### Computed band gap, electron affinity and ionisation energy of films with (001) faces

The band gap, electron affinity and ionisation energy shown in the table for 15 films with (001) faces are not measured but computed, using PBE+D3(BJ) as implemented in CP2K 2026.2. The structures used here were not relaxed with the same method but had been relaxed beforehand with PBEsol.

| crystal | crystal structure | film | band gap (eV) | electron affinity (eV) | ionisation energy (eV) |
|---|---|---|---|---|---|
| Mg3Zn2O5(001) | Immm | 7.5 Å | 0.954 | 3.102 | 4.056 |
| Sr4H7F(001) | – | 14 Å, F at the surface | 3.136 | 0.991 | 4.127 |
| SrH2(001) | – | 14 Å, H at the surface | 3.023 | 1.180 | 4.203 |
| KSbO2(001) | C2/c | 6.9 Å | 1.891 | 2.526 | 4.417 |
| Sn(001) | diamond | 16.4 Å, H-capped | 0.256 | 4.184 | 4.440 |
| Cd2P3I(001) | C2/c | 7.4 Å | 0.240 | 4.525 | 4.765 |
| Ge3Sn(001) | C2/m | 7.2 Å, H-capped | 1.068 | 3.811 | 4.879 |
| Sr4H7Cl(001) | – | 14 Å, Cl at the surface | 3.255 | 2.470 | 5.724 |
| Sr4H7Br(001) | – | 14 Å, Br at the surface | 3.270 | 2.636 | 5.905 |
| LuGaO3(001) | C2/m | 17.9 Å | 1.700 | 4.701 | 6.401 |
| Al2O3(001) | C2/m | 21.9 Å | 2.904 | 3.867 | 6.771 |
| SiGeO4(001) | P2_1/c | 7.0 Å | 2.876 | 4.321 | 7.198 |
| Ge2SnO6(001) | C2/c | 10.6 Å | 1.123 | 6.131 | 7.254 |
| GeSnO4(001) | P-42_1m | 6.1 Å | 1.372 | 6.433 | 7.805 |
| LiAgF4(001) | P2_1/c | 12.1 Å | 0.684 | 8.031 | 8.715 |

The table suggests that the ionisation energy follows the electron affinity in the same direction, so that a larger electron affinity generally goes along with a higher ionisation energy. A counterexample is provided by Sn(001), whose electron affinity of 4.184 eV is larger than the 2.636 eV of Sr4H7Br(001), while its ionisation energy (4.440 eV) is nevertheless lower than the 5.905 eV of Sr4H7Br(001).

The same reversal appears when Mg3Zn2O5(001) is compared with Sr4H7Cl(001). The electron affinity of Mg3Zn2O5(001), 3.102 eV, is larger than that of Sr4H7Cl(001), 2.470 eV, whereas the ionisation energy of Mg3Zn2O5(001) is lower, at 4.056 eV against 5.724 eV. LiAgF4(001) stands out with an electron affinity of 8.031 eV, the largest in the table, while the electron affinity of Sr4H7F(001), at 0.991 eV, is the smallest.